Calculated Debye temperature and band gap for crystals that contain sulfur

The table below lists the calculated Debye temperature and band gap of 10 crystals that contain sulfur. All values were obtained with PBE+D4 in CP2K 2026.2.

| crystal | structure | elastic Debye temperature (K) | band gap (eV) |
|---|---|---|---|
| Cd4SeS3 | P-43m | 196.2 | 0.89 |
| Zn2SeS | P-4m2 | 302.9 | 1.58 |
| CdHgTeS | Pmm2 | 140.7 | 0.00 |
| Cd4Se3S | P-43m | 179.4 | 0.64 |
| Cd2SeS | P-4m2 | 189.2 | 0.74 |
| La2Se2S | P-6m2 | 153.8 | 1.03 |
| ZnHgS2 | P-4m2 | 220.9 | 0.52 |
| Li2S | antifluorite | 606.0 | 3.37 |
| Zn3HgSe2S2 | P3m1 | 241.3 | 0.73 |
| Li4SeS | R-3m | 466.1 | 3.31 |

Of all the entries, Li2S shows the highest Debye temperature and CdHgTeS the lowest: 606.0 K against 140.7 K. As a rule, though not without exceptions, the Debye temperature rises with the band gap. One departure from the rule concerns La2Se2S and ZnHgS2. Although La2Se2S has the larger band gap (1.03 eV, compared with 0.52 eV), its Debye temperature of 153.8 K is lower than the 220.9 K of ZnHgS2. Cd4SeS3 and Zn3HgSe2S2 form another exception: Cd4SeS3 has the larger band gap (0.89 eV against 0.73 eV), yet its Debye temperature of 196.2 K is lower than the 241.3 K of Zn3HgSe2S2. The 4 crystals that contain cadmium have a mean Debye temperature of 176.4 K, the others one of 331.8 K.